Here are 9 crystals of space group P3m1 that contain tellurium with their longitudinal speeds of sound. The values come from PBEsol calculations run in Quantum ESPRESSO 7.5. The mean atomic mass is simply taken from each formula and isn't part of the calculated results.

```
crystal     mean atomic mass (u)  longitudinal speed of sound (km/s)
Hg2TeS                       140                                2.90
Cd2HgTe3                     135                                3.03
ZnCdHgTe3                    127                                3.15
ZnCd2Te2Se                   104                                3.50
Zn2CdTe3                     104                                3.57
Zn6Te3Se2S                    80                                4.11
Zn4Te2SeS                     78                                4.11
Zn2TeS                        73                                4.32
Zn3TeSeS                      72                                4.35
```

Mean atomic mass and longitudinal speed of sound tend to move in opposite directions here. The crystals with a higher mean atomic mass mostly show a lower longitudinal speed of sound. 3 of the crystals contain mercury. Their longitudinal speed of sound averages 3.03 km/s, while the others come to 3.99 km/s.